Data for crystals of space group P4/mmm that contain nitrogen: formation energy and density

Listed below are 19 crystals of space group P4/mmm that contain nitrogen with their formation energy and density. All values were computed with SevenNet-0 using SevenNet.

| crystal | formation energy (eV/atom) | density (g/cm³) |
|---|---|---|
| AgAu2N | 0.698 | 10.772 |
| In2AgN | 0.691 | 6.003 |
| Na2AgN | 0.205 | 2.981 |
| Fe2Co2N | −0.030 | 7.885 |
| Mn6Cd2CN | −0.045 | 7.449 |
| Sr6SeCN2 | −0.351 | 4.116 |
| TaCrN2 | −0.712 | 10.940 |
| ScInN2 | −0.847 | 6.338 |
| TaNb2VN4 | −0.896 | 9.349 |
| NbVN2 | −0.911 | 7.101 |
| ScAl2GaN4 | −1.064 | 4.842 |
| La2AsN | −1.156 | 6.225 |
| HfV3N4 | −1.158 | 8.438 |
| Sc2AlGaN4 | −1.238 | 4.826 |
| ZrTaN2 | −1.316 | 10.784 |
| TiTaN2 | −1.395 | 10.397 |
| YScN2 | −1.776 | 5.054 |
| HfTi3N4 | −1.792 | 7.677 |
| ScTiN2 | −1.868 | 4.798 |

Sorting by formation energy does not bring the values of density into any recognizable order. No crystal in the table exceeds AgAu2N in formation energy (0.698 eV/atom), and none falls below ScTiN2 (−1.868 eV/atom). Calculations of this kind do not show whether all of these crystals can be made. Some of them exist only on paper.